Calculations with PBEsol in GPAW provide the density, formation energy, mean nearest-neighbour distance and density of states near the Fermi level of the 7 crystals that contain titanium compiled below.

\begin{tabular}{lrrrr}
\hline
crystal & density (g/cm³) & formation energy (eV/atom) & mean nearest-neighbour distance (Å) & DOS within 0.2 eV of the Fermi level (states/eV per atom) \\
\hline
ZrTiSe4 (P-4m2) & 5.7 & -0.93 & 2.6132 & 0.1 \\
MgTiH3 (Cmcm) & 2.8 & -0.25 & 1.8741 & 0.3 \\
Ti4ZnPbC2 (P-6m2) & 7.1 & -0.62 & 2.3136 & 0.5 \\
ScTiInC (P-6m2) & 5.7 & -0.66 & 2.3933 & 0.6 \\
Ti3Al4Ni2 (C222) & 4.6 & -0.20 & 2.5401 & 0.9 \\
Ti2AuPd (Pmm2) & 10.6 & -0.49 & 2.7624 & 1.1 \\
TiTaNb2 (P4mm) & 10.0 & 0.03 & 2.8103 & 1.6 \\
\hline
\end{tabular}

Across the table, mean nearest-neighbour distance and density tend to increase together: crystals with a larger mean nearest-neighbour distance mostly have a higher density. The tendency does not hold for Ti3Al4Ni2 relative to Ti4ZnPbC2: with 2.5401 Å against 2.3136 Å, Ti3Al4Ni2 has the larger mean nearest-neighbour distance, but its density of 4.6 g/cm³ is lower than that of Ti4ZnPbC2, 7.1 g/cm³. The density of Ti2AuPd, 10.6 g/cm³, is the highest density in the set. At the other end lies MgTiH3, with 2.8 g/cm³.